Computed mean nearest-neighbour distance and density for selected crystals of space group Cm

Using VASP with PBEsol, the mean nearest-neighbour distance and density were calculated for each of 11 crystals of space group Cm, and the table records the results.

| crystal | mean nearest-neighbour distance (Å) | density (g/cm³) |
|---|---|---|
| B8P3N5 | 1.660 | 3.3 |
| LuAl2GaO6 | 1.832 | 5.8 |
| Li7AgO4 | 1.957 | 3.3 |
| Al3GaPN3 | 1.961 | 3.7 |
| Al5Ga3As4N4 | 1.962 | 4.4 |
| Si10GeSn4C | 2.301 | 4.0 |
| Al2CoNi | 2.436 | 6.1 |
| Ni3SiSn3 | 2.486 | 8.2 |
| AlIn3SbP3 | 2.512 | 4.6 |
| TaW3Si6Ge2 | 2.612 | 10.3 |
| Sn2SeS | 2.676 | 5.8 |

On the whole, the density was higher where the mean nearest-neighbour distance was larger. Comparing Si10GeSn4C with LuAl2GaO6 gave a counterexample. The mean nearest-neighbour distance of Si10GeSn4C, 2.301 Å, was larger than that of LuAl2GaO6, 1.832 Å, whereas its density, 4.0 g/cm³, was lower than the 5.8 g/cm³ found for LuAl2GaO6. The comparison of Sn2SeS and Ni3SiSn3 gave a further exception. For Sn2SeS the mean nearest-neighbour distance came out larger, at 2.676 Å against 2.486 Å, and the density came out lower, at 5.8 g/cm³ against 8.2 g/cm³.